Crystals of three elements: volume per atom and effective electron mass

I ran AM05 calculations in ABINIT for 11 crystals of three elements, and the table collects their volume per atom and effective electron mass.

```
crystal                    volume per atom (Å³)  electron mass (mₑ)
SrMgO2 (P4/mmm)                           13.87               0.276
Li2CN2 (I4/mmm)                           11.88               0.761
TaIrSn (half-Heusler)                     19.46               0.273
KBaF3 (cubic perovskite)                  20.37               0.480
TaIrGe (half-Heusler)                     17.61               0.264
TaIrSi (half-Heusler)                     17.02               0.244
ScAgSe2 (P-3m1)                           20.91               0.421
HfSiC2 (P3m1)                             12.94               0.333
GaAlN2 (P3m1)                             10.99               0.234
SrCaO2 (R-3m)                             15.25               0.533
BaNaF3 (cubic perovskite)                 15.14               0.655
```

The largest volume per atom in the table belongs to ScAgSe2 (20.91 Å³), the smallest to GaAlN2 (10.99 Å³). Knowing the effective electron mass of a crystal here tells you little about its volume per atom. I find a steady rise in volume per atom along TaIrSi 17.02 Å³, TaIrGe 17.61 Å³, TaIrSn 19.46 Å³, as one element moves down its group. For SrMgO2 the effective electron mass is 0.276 mₑ and for TaIrSn it is 0.273 mₑ, nearly the same, while the volume per atom is 13.87 Å³ for SrMgO2 and 19.46 Å³ for TaIrSn.